For 12 films with (10-10) faces the surface energy and mean nearest-neighbour distance were computed with SevenNet-0, using SevenNet, and the results are listed below.

| crystal | crystal structure | film | surface energy (J/m²) | mean nearest-neighbour distance (Å) |
|---|---|---|---|---|
| GeTe(10-10) | NiAs type | 14.7 Å | 0.2 | 2.915 |
| PtPb(10-10) | NiAs type | 11.2 Å | 0.5 | 2.820 |
| MnBi(10-10) | NiAs type | 3.7 Å | 0.5 | 2.812 |
| ZnS(10-10) | P6_3mc | 10.9 Å | 0.8 | 2.274 |
| HfNi2Sb(10-10) | P6_3/mmc | 11.0 Å | 1.6 | 2.495 |
| CoCu(10-10) | NiAs type | 8.6 Å | 1.6 | 2.429 |
| Al3Ni2(10-10) | P-3m1 | 10.5 Å | 1.7 | 2.388 |
| TiC(10-10) | P6_3/mmc | 6.2 Å | 2.1 | 2.071 |
| TaNbC2(10-10) | P-3m1 | 16.2 Å | 2.1 | 2.236 |
| NiRu(10-10) | R-3m | 4.5 Å | 2.1 | 2.343 |
| FeNi(10-10) | R-3m | 3.6 Å | 2.2 | 2.416 |
| Ta2C(10-10) | CdI2 type | 10.7 Å | 3.1 | 2.161 |

Crystals with a larger mean nearest-neighbour distance tend to have a lower surface energy, though this is a tendency rather than a strict rule. The trend does not hold everywhere. FeNi(10-10) has a larger mean nearest-neighbour distance than ZnS(10-10) (2.416 Å vs. 2.274 Å), and still its surface energy (2.2 J/m²) is higher than that of ZnS(10-10) (0.8 J/m²). Ta2C(10-10) has the highest surface energy, at 3.1 J/m², while GeTe(10-10) has the lowest, at 0.2 J/m².